The table below collects the density of states near the Fermi level and formation energy for 10 crystals of space group Pmmm, computed with PBE in CP2K. One column doesn't come from the calculations at all. The mean atomic mass follows directly from each formula.

| crystal | mean atomic mass (u) | DOS within 0.2 eV of the Fermi level (states/eV per atom) | formation energy (eV/atom) |
|---|---|---|---|
| Ti2TaNbRu4 | 97 | 0.81 | -0.5135 |
| Ti3Al5 | 35 | 0.59 | -0.4227 |
| TiNbSiGe | 60 | 0.56 | -0.3724 |
| Ta2NbVSi4 | 77 | 0.52 | -0.2678 |
| Cu3Pt3Si2 | 104 | 0.48 | -0.2556 |
| HfTaNb2Si4 | 82 | 0.45 | -0.3489 |
| TaNb3N4 | 64 | 0.44 | -1.0337 |
| HfTaGa4 | 106 | 0.41 | -0.1524 |
| Ta3NbAl4 | 93 | 0.37 | -0.2450 |
| Cu5Pt | 85 | 0.33 | -0.0613 |

There's a trend here: go to a higher formation energy and the density of states near the Fermi level tends to be lower. One exception is TiNbSiGe against TaNb3N4: TiNbSiGe has the higher formation energy (-0.3724 eV/atom against -1.0337 eV/atom), yet its density of states near the Fermi level is higher, 0.56 states/eV per atom against 0.44 states/eV per atom. Nothing in the table has a formation energy above that of Cu5Pt, -0.0613 eV/atom, or below that of TaNb3N4, -1.0337 eV/atom.

Calculations like these do not tell us whether every one of these crystals can actually be made, and some exist only on paper.